The following table holds mean nearest-neighbour distance and lattice parameter c of 8 crystals with the rutile structure, as computed with RPBE in VASP.

| crystal | mean nearest-neighbour distance (Å) | c (Å) |
|---|---|---|
| SiO2 | 1.78 | 2.70 |
| WO2 | 1.99 | 2.72 |
| VO2 | 1.94 | 2.87 |
| TaO2 | 2.04 | 2.89 |
| NbO2 | 2.06 | 2.96 |
| MgO2 | 2.02 | 3.15 |
| SnO2 | 2.10 | 3.25 |
| RuSn2 | 2.64 | 3.35 |

Among these crystals, RuSn2 shows the largest mean nearest-neighbour distance (2.64 Å), while SiO2 shows the smallest (1.78 Å). The table shows the lattice parameter c mostly following the mean nearest-neighbour distance: larger mean nearest-neighbour distance, larger lattice parameter c. Compare WO2 with VO2: the mean nearest-neighbour distance of WO2 is larger (1.99 Å against 1.94 Å), and still its lattice parameter c is smaller, at 2.72 Å against 2.87 Å. The mean nearest-neighbour distance goes up and down along the group: VO2 1.94 Å, NbO2 2.06 Å, TaO2 2.04 Å. Only one element differs between neighbours.